**Computed volume per atom, density and band gap for a set of crystals that contain sodium**

We calculated the volume per atom, density and band gap of 17 crystals that contain sodium at the vdW-DF-C09 level with SIESTA 5.4.2. The values are listed in the table below. The mean atomic mass requires no calculation, being determined by the composition of each crystal.

```
crystal	structure	volume per atom (Å³)	mean atomic mass (u)	density (g/cm³)	band gap (eV)
NaGaO2	R-3m	10.460	31.2	4.95	3.069
NaV2HO6	R3	10.650	22.2	3.46	2.185
NaLiNb2O6	R3	11.365	31.2	4.55	2.997
NaScO2	R-3m	11.625	25.0	3.57	4.039
NaTi2BiO6	P4/mmm	11.644	42.4	6.04	1.982
Na2NbSbO6	R-3	11.934	35.7	4.96	2.135
NaNbO3	R3c	11.949	32.8	4.56	2.533
NaNbO3	cubic perovskite	12.393	32.8	4.39	1.502
NaAgO2	C2/m	12.746	40.7	5.30	0.404
Na2NbBiO6	R3	12.781	44.4	5.77	0.813
NaN3	R-3m	14.300	16.3	1.89	3.739
Na2O	Pn-3m	21.068	20.7	1.63	0.677
NaGaSe2	R-3m	21.872	62.7	4.76	0.571
Na2Mg2SbP	P4mm	24.216	41.2	2.83	0.820
Na4AsBr	I4/mmm	28.097	41.1	2.43	0.000
Na2La2SbCl5	I4/mmm	32.488	62.3	3.18	0.000
NaSr2SiI	P4mm	40.093	70.6	2.93	0.000
```

The values of volume per atom span the interval between 10.460 Å³, for NaGaO2, and 40.093 Å³, for NaSr2SiI. Crystals with a larger volume per atom generally have a smaller band gap, although the trend is not without exceptions. NaN3 and NaTi2BiO6 provide a counterexample. The volume per atom of NaN3 is larger (14.300 Å³ against 11.644 Å³), but the band gap of NaN3 is larger (3.739 eV against 1.982 eV). Of the crystals listed, 11 contain oxygen. Their volume per atom averages 12.601 Å³, whereas the remaining crystals average 26.844 Å³. NaScO2 (11.625 Å³) and NaTi2BiO6 (11.644 Å³) differ little in volume per atom. Their band gaps, 4.039 eV and 1.982 eV, are however clearly distinct.

No conclusion about the synthesis of these crystals can be drawn from calculations of this type, and some of the structures exist only on paper.